Data brief on crystals with the Heusler structure that contain palladium: volume per atom, Fermi velocity, density and density of states near the Fermi level

The table lists 18 crystals with the Heusler structure that contain palladium with their volume per atom, Fermi velocity, density and density of states near the Fermi level. I calculated all values with r2SCAN in GPAW.

```
crystal  volume per atom (Å³)  mean Fermi velocity (×10⁵ m/s)  density (g/cm³)  DOS within 0.2 eV of the Fermi level (states/eV per atom)
LiPdSn2                 19.10                            8.27             7.62                                                        0.4
Au2PdSn                 18.11                            8.15            14.19                                                        0.4
LiIn2Pd                 17.60                           11.12             8.09                                                        0.2
LiMg2Pd                 16.81                            8.89             4.00                                                        0.4
LiPd2Pb                 16.74                            8.40            10.59                                                        0.4
ZrAlPd2                 16.61                            4.49             8.27                                                        0.6
TiPd2Sn                 16.58                            3.71             9.50                                                        0.6
HfAlPd2                 16.33                            4.91            10.64                                                        0.6
Al2CdPd                 16.18                            7.18             7.00                                                        0.5
LiPd2Sb                 15.90                            8.58             8.92                                                        0.4
LiPd2Sn                 15.68                            9.23             8.96                                                        0.4
CuPd2Sn                 15.48                            9.71            10.60                                                        0.4
MnGaPd2                 14.69                            7.74             9.54                                                        0.4
LiMgPd2                 14.50                           11.48             6.99                                                        0.2
LiAl2Pd                 14.00                           11.23             4.96                                                        0.2
LiPd2Ge                 13.74                            7.69             8.83                                                        0.4
LiGaPd2                 13.56                            6.70             8.86                                                        0.4
LiPd2Si                 13.00                            8.13             7.92                                                        0.4
```

For volume per atom, the range runs from 13.00 Å³ for LiPd2Si up to 19.10 Å³ for LiPdSn2. There is no evident trend connecting the volume per atom with the density of states near the Fermi level in these data. LiPd2Pb and ZrAlPd2 share almost the same volume per atom, at 16.74 Å³ and 16.61 Å³, but their density of states near the Fermi level differs, 0.4 states/eV per atom for LiPd2Pb and 0.6 states/eV per atom for ZrAlPd2.